Table of density and mean nearest-neighbour distance for crystals of two elements

For 13 crystals of two elements I have put together the density and mean nearest-neighbour distance below. None of these numbers are measured. They come from SCAN calculations run in VASP. Only the mean atomic mass is not a calculated value here. It is taken from the formula of each crystal.

```
crystal             density (g/cm³)  mean atomic mass (u)  mean nearest-neighbour distance (Å)
Al4C3 (R-3m)                  3.004                  20.6                                1.958
CrO (P4_2/mmc)                4.909                  34.0                                1.985
SbO2 (fluorite)               7.137                  51.3                                2.265
SiGe (R-3m)                   3.919                  50.4                                2.392
Ge4Sn (R3m)                   5.368                  81.8                                2.499
ZnS (rock salt)               5.007                  48.7                                2.528
SnSe2 (rutile)                5.505                  92.2                                2.661
ZrIr3 (Cu3Au type)           18.521                 167.0                                2.766
TiAu4 (I4/m)                 16.824                 167.1                                2.772
TiAl4 (I4/mmm)                3.208                  31.2                                2.794
YCu (CsCl type)               6.187                  76.2                                2.984
LaCl3 (Fm-3m)                 4.551                  61.3                                3.074
CaBr2 (fluorite)              3.686                  66.6                                3.081
```

The density is highest for ZrIr3 (18.521 g/cm³) and lowest for Al4C3 (3.004 g/cm³). As a rough guide, the crystals whose density is higher are mostly also the ones whose mean atomic mass is higher. An example that does not fit is ZnS, whose density of 5.007 g/cm³ is higher than the 3.686 g/cm³ of CaBr2, while its mean atomic mass, at 48.7 u, is lower than the 66.6 u of CaBr2. You might expect the crystal with heavier atoms to be denser, but CaBr2 is the less dense one. Its atoms occupy 30.0 Å³ each, compared with 16.2 Å³ in ZnS. As density is mean atomic mass divided by volume per atom, the larger volume is what tips the balance. SbO2 and Ge4Sn go against the trend as well. The density of SbO2 is higher (7.137 g/cm³ compared with 5.368 g/cm³), but its mean atomic mass (51.3 u) is lower than that of Ge4Sn (81.8 u). It may look odd that Ge4Sn is less dense than SbO2 when its atoms are heavier. The explanation is that they take up more room, 25.3 Å³ per atom against 11.9 Å³. Density is mean atomic mass over volume per atom, so the extra volume more than makes up for the extra mass.